Below are 10 crystals that contain platinum. For each, shear modulus, elastic constant C13, formation energy and minimum optical phonon frequency were computed with PBEsol in GPAW 26.7.0.

```
crystal  structure  shear modulus (GPa)  C13 (GPa)  formation energy (eV/atom)  min. optical phonon at Γ (cm⁻¹)
PdPtSe2      P-3m1                  9.7     112.77                      −0.207                            57.33
PdPtTe2      P-3m1                 22.3      95.44                      −0.316                            57.15
CrPtSb2      P-3m1                 38.6      76.86                      −0.151                           108.43
Al2CuPt      P-6m2                 51.6     114.77                      −0.434                            82.96
TiAl2Pt       P3m1                 53.4      87.68                      −0.423                            92.22
LiFePt2     P4/mmm                 61.3     154.94                      −0.283                           100.87
Al2PtMo     P4/mmm                 65.9     180.38                      −0.559                           110.03
ZnPt        P4/mmm                 73.4     174.22                      −0.570                           161.78
Ta2PtW      P4/mmm                 86.1     236.17                      −0.270                            48.38
NiPt        P4/mmm                104.2     204.17                      −0.079                           193.20
```

- No crystal in the table exceeds Ta2PtW in elastic constant C13, at 236.17 GPa. None falls below CrPtSb2, at 76.86 GPa.
- Elastic constant C13 and shear modulus go together, as a rule. A higher elastic constant C13 mostly comes with a higher shear modulus.
- Exceptions exist. Take PdPtSe2: its elastic constant C13, 112.77 GPa, is higher than that of CrPtSb2, 76.86 GPa. Yet its shear modulus, 9.7 GPa, is lower than that of CrPtSb2, 38.6 GPa.
- The elastic constant C13 of PdPtSe2 is 112.77 GPa, that of Al2CuPt is 114.77 GPa, nearly the same. The shear modulus is 9.7 GPa for PdPtSe2 but 51.6 GPa for Al2CuPt.